Calculated formation energy, volume per atom and lattice parameter c of crystals of space group P-62m that contain silicon

Here are the calculated formation energy, volume per atom and lattice parameter c of 10 crystals of space group P-62m that contain silicon. Method: AM05, run in VASP 6.6.1.

| crystal | formation energy (eV/atom) | volume per atom (Å³) | c (Å) |
|---|---|---|---|
| Ti3Ir3Si2Ge | −0.91 | 14.54 | 3.858 |
| Ti3Pd3Si2Ge | −0.84 | 14.77 | 3.741 |
| Ti3Co3Si2Ge | −0.80 | 12.81 | 3.736 |
| Pt2Si | −0.69 | 14.25 | 3.532 |
| Pd2Si | −0.79 | 13.80 | 3.425 |
| HfMoSi | −0.70 | 16.05 | 3.413 |
| NbMoSi | −0.63 | 15.04 | 3.301 |
| TaMoSi | −0.61 | 14.98 | 3.282 |
| Ni2Si | −0.66 | 10.62 | 2.715 |
| Cu2Si | −0.08 | 11.92 | 2.624 |

Where the formation energy is higher, the lattice parameter c is usually smaller. Pt2Si and Pd2Si break the trend. With −0.69 eV/atom, the formation energy of Pt2Si is higher than the −0.79 eV/atom of Pd2Si. The lattice parameter c of Pt2Si is larger, though: 3.532 Å against 3.425 Å. Of the crystals, 3 contain germanium. Their mean lattice parameter c is 3.778 Å, against 3.185 Å for the others. The lattice parameter c goes up with each step down the group. The values are Ni2Si 2.715 Å, Pd2Si 3.425 Å, Pt2Si 3.532 Å. Ti3Ir3Si2Ge has the largest lattice parameter c, at 3.858 Å. Cu2Si has the smallest lattice parameter c, at 2.624 Å.

Some of these crystals exist only on paper. The calculations do not show whether they can all be made.